# Computed lattice parameter a, formation energy and Drude plasma energy of crystals of the CsCl type that contain gold

Gathered in the table are 6 crystals of the CsCl type that contain gold, together with their lattice parameter a, formation energy and Drude plasma energy as calculated with VASP 6.6.1 using PBEsol. Only the mean atomic mass is independent of the calculations, being determined by the formula alone.

```
crystal  a (Å)  formation energy (eV/atom)  mean atomic mass (u)  Drude plasma energy (eV)
AuIr     3.143                        0.61                194.59                       7.4
YAu      3.547                       -0.87                142.94                       5.4
MnAu     3.137                        0.08                125.95                       7.1
LuAu     3.469                       -0.86                185.97                       5.9
MgAu     3.257                       -0.61                110.64                       8.8
ZnAu     3.129                       -0.22                131.18                       9.5
```

Taken together, the entries show the lattice parameter a falling as the Drude plasma energy grows in most cases, so that a higher Drude plasma energy mostly goes with a smaller lattice parameter a. One pair that goes against it is MgAu and MnAu. Although MgAu has the higher Drude plasma energy, 8.8 eV compared with 7.1 eV, its lattice parameter a of 3.257 Å is larger than the 3.137 Å of MnAu. At one end of the range of Drude plasma energies stands ZnAu with 9.5 eV, at the other YAu with 5.4 eV.